**Densities of states near the Fermi level across a set of crystals of four elements**

The entries of the following table give the densities of states near the Fermi level of 10 crystals of four elements, as computed with optB88-vdW in SIESTA. Before these calculations, the structures were relaxed with a different method, r2SCAN+D3(BJ). The column for the mean atomic mass requires no calculation, as its values are determined by the chemical formula alone.

```
crystal     structure  DOS within 0.2 eV of the Fermi level (states/eV per atom)  mean atomic mass (u)
YNbTe2Se2       P-6m2                                                       0.98                  99.2
NaGaTeSe       P6_3mc                                                       0.95                  74.8
NbWSe3S          P3m1                                                       0.52                  91.0
TaWSe3S          P3m1                                                       0.46                 105.6
NbSnSe2S2        P3m1                                                       0.42                  72.3
TiWSe3S          P3m1                                                       0.35                  83.4
HfWSe3S          P3m1                                                       0.23                 105.2
ZrHfTeSe3        P3m1                                                       0.17                 105.7
Al2In2SbN3       P3m1                                                       0.14                  55.9
GaAsTeSe2         R3m                                                       0.10                  86.0
```

The density of states near the Fermi level and the mean atomic mass do not appear to be related in any consistent way for these crystals. Taking the 3 crystals that contain niobium as one group, their mean density of states near the Fermi level comes to 0.64 states/eV per atom, against 0.34 states/eV per atom for all other crystals in the table. Of the crystals listed, YNbTe2Se2 has the highest density of states near the Fermi level (0.98 states/eV per atom), while the lowest density of states near the Fermi level belongs to GaAsTeSe2 (0.10 states/eV per atom).